Computed values: effective electron mass and effective hole mass of crystals of space group Pmm2

Below you will find 8 crystals of space group Pmm2. Their effective electron mass and effective hole mass were calculated with r2SCAN, and VASP 6.6.1 was the program used. One detail to keep in mind is that the crystal structures were relaxed with PBE before these calculations were made. The column with the mean atomic mass is worked out from the formula and is not an output of the calculations.

| crystal | electron mass (mₑ) | hole mass (mₑ) | mean atomic mass (u) |
|---|---|---|---|
| Al2In2SbAsP2 | 0.12 | 0.2 | 67.8 |
| Sc5In3N8 | 0.38 | 0.7 | 42.6 |
| Al4SbAsP2 | 0.28 | 0.4 | 45.8 |
| KScHf2O6 | 2.50 | 1.8 | 53.7 |
| TiSnPb2O6 | 0.60 | 0.6 | 67.7 |
| Al3In3AsP5 | 0.33 | 0.3 | 54.6 |
| Cd2Hg2SeS3 | 0.05 | 0.1 | 100.1 |
| CsRbNa4B2O6 | 0.45 | 2.7 | 30.6 |

As a general pattern, the effective electron mass tends to be larger where the effective hole mass is larger. Some crystals may not follow it. Exceptions do occur, such as Sc5In3N8 compared with TiSnPb2O6. With 0.7 mₑ against 0.6 mₑ, Sc5In3N8 has the larger effective hole mass, but its effective electron mass (0.38 mₑ) is smaller than that of TiSnPb2O6 (0.60 mₑ). Of the crystals listed, 3 contain oxygen. Their mean effective electron mass is 1.18 mₑ, while the others have a mean of 0.23 mₑ.